## Data set of mean nearest-neighbour distance and elastic constant C12 for crystals with the Heusler structure

This data set lists the mean nearest-neighbour distance and elastic constant C12 of 10 crystals with the Heusler structure, all calculated with PET-OMAD-S in UPET.

```
crystal  mean nearest-neighbour distance (Å)  C12 (GPa)
ScGaPd2                               2.7247      126.2
Li2AgGe                               2.6585       50.4
TaGaCu2                               2.6063      160.6
LuPd2Sn                               2.8671      109.2
Li2InAg                               2.7690       38.7
LiPd2Ge                               2.5893      135.1
ZrAlCu2                               2.6715      110.4
LiGa2Pd                               2.6331       93.0
TaGaNi2                               2.5570      191.7
LiMg2Pt                               2.7545       59.9
```

The mean nearest-neighbour distance and the elastic constant C12 tend to run in opposite directions here: a larger mean nearest-neighbour distance usually comes with a lower elastic constant C12. Not every pair follows the trend. ScGaPd2, whose mean nearest-neighbour distance is larger than that of LiGa2Pd (2.7247 Å versus 2.6331 Å), has an elastic constant C12 of 126.2 GPa, which is higher than the 93.0 GPa found for LiGa2Pd. LuPd2Sn has the largest mean nearest-neighbour distance in this set, 2.8671 Å, while TaGaNi2 has the smallest, 2.5570 Å.